Results for crystals of space group Cmcm that contain iodine: lattice parameter b and lattice parameter a

For 8 crystals of space group Cmcm that contain iodine, I calculated the lattice parameter b and lattice parameter a with r2SCAN as implemented in GPAW 26.7.0. The results are collected in the following table.

| crystal | b (Å) | a (Å) |
|---|---|---|
| TlPbI3 | 15.218 | 4.6579 |
| InI | 12.836 | 4.8775 |
| CuI | 13.789 | 3.8218 |
| AuI | 14.138 | 4.1213 |
| TlI | 13.081 | 4.6784 |
| KI | 13.433 | 4.5194 |
| CsPbI3 | 15.838 | 4.7827 |
| SrTlI3 | 15.386 | 4.7447 |

For these crystals, knowing the lattice parameter b says little about the lattice parameter a.